# Crystals that contain tellurium and their calculated net spin moments per atom

For 7 crystals that contain tellurium, the table reports net spin moments per atom as obtained from calculations with PBE. These calculations were carried out in FLEUR. The geometries used here come from an earlier relaxation with rev-vdW-DF2. The mean atomic mass is not a calculated result. It follows directly from the chemical formula.

```
crystal	net moment per atom (μB)	mean atomic mass (u)
Cr2PtTe4Se2 (P3m1)	0.57	107.5
FeTe2 (P6_3/mmc)	0.57	103.7
FeTe2 (CdI2 type)	0.38	103.7
VTe2 (P6_3/mmc)	0.30	102.0
HfVTe4 (P2/m)	0.23	123.3
VMoTe4 (P-6m2)	0.14	109.5
ReMoTe4 (P-6m2)	0.10	132.1
```

A mean net spin moment per atom of 0.22 μB is found for the 3 crystals that contain vanadium. The other crystals give a mean of 0.40 μB. In most cases, a higher mean atomic mass goes with a smaller net spin moment per atom. The trend does not hold for Cr2PtTe4Se2 relative to VTe2. The mean atomic mass is higher for Cr2PtTe4Se2 (107.5 u) than for VTe2 (102.0 u). The net spin moment per atom of Cr2PtTe4Se2 (0.57 μB) is nonetheless larger than that of VTe2 (0.30 μB).